**Table of formation energy and density for crystals of space group R3m**

For 7 crystals of space group R3m, the formation energy and density were calculated with PBE using VASP, and the results are collected below.

| crystal | formation energy (eV/atom) | density (g/cm³) |
|---|---|---|
| LuMnCoO4 | -2.11 | 6.9 |
| ZrHf2N2 | -1.46 | 11.2 |
| Zn2Cd3SeS4 | -0.65 | 4.6 |
| MgSnTeSe | -0.65 | 5.3 |
| CdPbS2 | -0.47 | 5.2 |
| Al6GaSbAs6 | -0.41 | 3.9 |
| Zr2Si3Ge5 | 0.16 | 4.3 |

Zr2Si3Ge5 has the highest formation energy in the table, at 0.16 eV/atom, and LuMnCoO4 the lowest, at -2.11 eV/atom. The density mostly falls as the formation energy rises. ZrHf2N2 and LuMnCoO4 go against this: ZrHf2N2 has a formation energy of -1.46 eV/atom and LuMnCoO4 one of -2.11 eV/atom, but the density is 11.2 g/cm³ for ZrHf2N2 and 6.9 g/cm³ for LuMnCoO4, so that of ZrHf2N2 is higher.